The following table gathers 10 crystals of the CsCl type. For each of them, the elastic constant C11, heat capacity at 300 K, Young's modulus and elastic constant C12 were obtained by calculation with PET-OMAD-S in UPET.

| crystal | C11 (GPa) | isobaric heat capacity at 300 K (J/(K·mol of atoms)) | Young's modulus (GPa) | C12 (GPa) |
|---|---|---|---|---|
| ReW | 398 | 24.4 | 250.6 | 294.83 |
| MnSi | 319 | 21.6 | 261.7 | 190.90 |
| AlOs | 337 | 22.4 | 291.3 | 186.47 |
| AlNi | 188 | 23.0 | 163.1 | 139.63 |
| ZnAu | 135 | 26.0 | 58.3 | 127.60 |
| ZrZn | 127 | 24.2 | 93.3 | 102.63 |
| MgAu | 104 | 24.7 | 84.8 | 76.36 |
| ScAg | 107 | 24.6 | 85.8 | 74.56 |
| ScAl | 93 | 23.0 | 109.7 | 65.12 |
| LiMg | 33 | 23.4 | 38.3 | 21.09 |

The elastic constant C11 spans a range from 33 GPa for LiMg up to 398 GPa for ReW. On the whole, the elastic constant C11 is higher where the elastic constant C12 is higher. This is a tendency, not a strict law. MnSi is an exception: its elastic constant C12 is higher than that of AlOs (190.90 GPa against 186.47 GPa), yet its elastic constant C11 is lower, 319 GPa against 337 GPa.